# Maximum atomic spin moments of crystals that contain sulfur

The table lists the maximum atomic spin moments of 17 crystals that contain sulfur, calculated with optB88-vdW in SIESTA 5.4.2. The crystal structures used here had been relaxed beforehand with PBE+D3(BJ). Unlike the other columns, the mean atomic mass is determined by the composition alone and does not come from the calculations.

| crystal | structure | mean atomic mass (u) | max. spin moment of an atom (μB) |
|---|---|---|---|
| VCrS4 | P2/m | 38.53 | 1.889 |
| Ti2V2SeS7 | Pm | 41.75 | 0.686 |
| V2Mo2SeS7 | Pm | 49.76 | 0.565 |
| TiVSe2S2 | P3m1 | 53.48 | 0.925 |
| VWS4 | P-6m2 | 60.50 | 0.584 |
| VMoSe2S2 | P3m1 | 61.49 | 0.864 |
| VMoSe2S2 | P-6m2 | 61.49 | 0.691 |
| NbVW2S8 | Pmm2 | 64.00 | 0.333 |
| V2W2SeS7 | Pm | 64.41 | 0.570 |
| VInSe2S2 | P-6m2 | 64.64 | 0.596 |
| ReWMo2S8 | P3m1 | 68.20 | 0.231 |
| VW3SeS7 | P3m1 | 75.49 | 0.776 |
| VWSe2S2 | P3m1 | 76.14 | 0.861 |
| VPtSe2S2 | C2/m | 78.01 | 1.238 |
| TaReW2S8 | P-6m2 | 82.61 | 0.231 |
| V2Pt3Se9S | P3m1 | 95.33 | 1.566 |
| Re3WSe4S4 | P-6m2 | 98.88 | 0.001 |

Within this set of crystals, the mean atomic mass cannot be inferred from the maximum atomic spin moment, since no clear connection between the two is present. The largest maximum atomic spin moment in the table is found for VCrS4 (1.889 μB), the smallest for Re3WSe4S4 (0.001 μB).